**Films with (001) faces: calculated electron affinity, ionisation energy and band gap**

Here we gather the calculated electron affinity, ionisation energy and band gap of 16 films with (001) faces. Every value was obtained with PBEsol using Quantum ESPRESSO.

```json
[
  {"crystal": "Ge2SnO6(001)", "crystal structure": "C2/c", "film": "10.6 Å", "electron affinity (eV)": 6.029, "ionisation energy (eV)": 7.248, "band gap (eV)": 1.2},
  {"crystal": "LiCl(001)", "crystal structure": "rock salt", "film": "12.7 Å", "electron affinity (eV)": 1.121, "ionisation energy (eV)": 7.052, "band gap (eV)": 5.9},
  {"crystal": "BeO(001)", "crystal structure": "P4_2/mnm", "film": "10.8 Å", "electron affinity (eV)": 1.540, "ionisation energy (eV)": 7.047, "band gap (eV)": 5.5},
  {"crystal": "GaInO3(001)", "crystal structure": "C2/m", "film": "5.9 Å", "electron affinity (eV)": 5.857, "ionisation energy (eV)": 6.662, "band gap (eV)": 0.8},
  {"crystal": "TaAlO4(001)", "crystal structure": "P2/c", "film": "7.3 Å", "electron affinity (eV)": 3.652, "ionisation energy (eV)": 6.652, "band gap (eV)": 3.0},
  {"crystal": "ZrS2(001)", "crystal structure": "P2_1/c", "film": "6.2 Å", "electron affinity (eV)": 5.209, "ionisation energy (eV)": 6.421, "band gap (eV)": 1.2},
  {"crystal": "MnO2(001)", "crystal structure": "Pnma", "film": "9.3 Å", "electron affinity (eV)": 6.094, "ionisation energy (eV)": 6.404, "band gap (eV)": 0.3},
  {"crystal": "TiO2(001)", "crystal structure": "I4_1/amd", "film": "11.9 Å", "electron affinity (eV)": 4.803, "ionisation energy (eV)": 6.205, "band gap (eV)": 1.4},
  {"crystal": "RbCl(001)", "crystal structure": "rock salt", "film": "6.5 Å", "electron affinity (eV)": 1.233, "ionisation energy (eV)": 6.044, "band gap (eV)": 4.8},
  {"crystal": "KF(001)", "crystal structure": "rock salt", "film": "5.3 Å", "electron affinity (eV)": 0.831, "ionisation energy (eV)": 6.004, "band gap (eV)": 5.2},
  {"crystal": "LiGaO2(001)", "crystal structure": "I4_1/amd", "film": "6.4 Å", "electron affinity (eV)": 4.348, "ionisation energy (eV)": 5.655, "band gap (eV)": 1.3},
  {"crystal": "CsI(001)", "crystal structure": "rock salt", "film": "11.4 Å", "electron affinity (eV)": 1.538, "ionisation energy (eV)": 5.477, "band gap (eV)": 3.9},
  {"crystal": "SiGe(001)", "crystal structure": "Pmma", "film": "16.6 Å, H-capped", "electron affinity (eV)": 3.860, "ionisation energy (eV)": 4.568, "band gap (eV)": 0.7},
  {"crystal": "Ge(001)", "crystal structure": "diamond", "film": "17.1 Å, H-capped", "electron affinity (eV)": 3.784, "ionisation energy (eV)": 4.423, "band gap (eV)": 0.6},
  {"crystal": "HfTiO4(001)", "crystal structure": "P2_1", "film": "15.1 Å", "electron affinity (eV)": 1.788, "ionisation energy (eV)": 4.410, "band gap (eV)": 2.6},
  {"crystal": "Cs2Se(001)", "crystal structure": "Pnma", "film": "5.3 Å", "electron affinity (eV)": 0.947, "ionisation energy (eV)": 2.322, "band gap (eV)": 1.4}
]
```

MnO2(001) stands out with an electron affinity of 6.094 eV, the largest in the table, while the electron affinity of KF(001), at 0.831 eV, is the smallest. If we order the crystals by electron affinity, we see that those with a larger electron affinity mostly have a smaller band gap, though not in every case. A counterexample is provided by BeO(001), whose electron affinity of 1.540 eV is larger than the 0.947 eV of Cs2Se(001), while its band gap (5.5 eV) is nevertheless larger than the 1.4 eV of Cs2Se(001). The same reversal appears when Ge2SnO6(001) is compared with Ge(001). The electron affinity of Ge2SnO6(001), 6.029 eV, is larger than that of Ge(001), 3.784 eV, whereas the band gap of Ge2SnO6(001) is larger, at 1.2 eV against 0.6 eV. Averaged over the 8 crystals that contain oxygen, the electron affinity comes to 4.264 eV. The remaining crystals give a mean of 2.315 eV.